## Table of formation energies for crystals that contain barium

Calculated values of the formation energies follow for 12 crystals that contain barium. The method is PBEsol, and the program is GPAW. The mean atomic mass is not a calculated result. It follows from the formula.

```json
[
  {"crystal": "Ba3TiSn2O9", "structure": "P4/mmm", "mean atomic mass (u)": 56, "formation energy (eV/atom)": -2.592},
  {"crystal": "BaNaCePO6", "structure": "F-43m", "mean atomic mass (u)": 43, "formation energy (eV/atom)": -2.583},
  {"crystal": "BaW6O18", "structure": "P6mm", "mean atomic mass (u)": 61, "formation energy (eV/atom)": -2.314},
  {"crystal": "BaCaCd2O4", "structure": "P4/mmm", "mean atomic mass (u)": 58, "formation energy (eV/atom)": -1.736},
  {"crystal": "Ba2LaAu3O6", "structure": "P4/mmm", "mean atomic mass (u)": 92, "formation energy (eV/atom)": -1.536},
  {"crystal": "BaIn2SnO6", "structure": "P4/mmm", "mean atomic mass (u)": 58, "formation energy (eV/atom)": -1.325},
  {"crystal": "BaSrHgBi2", "structure": "P3m1", "mean atomic mass (u)": 169, "formation energy (eV/atom)": -0.704},
  {"crystal": "Ba2NbSbTe6", "structure": "P-3m1", "mean atomic mass (u)": 125, "formation energy (eV/atom)": -0.685},
  {"crystal": "BaSb2", "structure": "P6/mmm", "mean atomic mass (u)": 127, "formation energy (eV/atom)": -0.667},
  {"crystal": "Ba3FeN3", "structure": "P6_3/m", "mean atomic mass (u)": 73, "formation energy (eV/atom)": -0.628},
  {"crystal": "BaSi2", "structure": "Pnma", "mean atomic mass (u)": 64, "formation energy (eV/atom)": -0.387},
  {"crystal": "BaGaAu4", "structure": "P6/mmm", "mean atomic mass (u)": 166, "formation energy (eV/atom)": -0.345}
]
```

The formation energy and the mean atomic mass tend to rise together. BaSi2 and BaSrHgBi2 run against this tendency. BaSi2 has the higher formation energy, -0.387 eV/atom against -0.704 eV/atom, but its mean atomic mass, 64 u, is lower than the 169 u of BaSrHgBi2. Another counterexample: the formation energy is higher for Ba3FeN3 (-0.628 eV/atom) than for Ba2NbSbTe6 (-0.685 eV/atom), whereas the mean atomic mass is lower for Ba3FeN3 (73 u) than for Ba2NbSbTe6 (125 u). In the table, BaGaAu4 has the highest formation energy, at -0.345 eV/atom, and Ba3TiSn2O9 has the lowest formation energy, at -2.592 eV/atom. Mean formation energy: -2.014 eV/atom for the 6 crystals that contain oxygen, -0.569 eV/atom for the rest.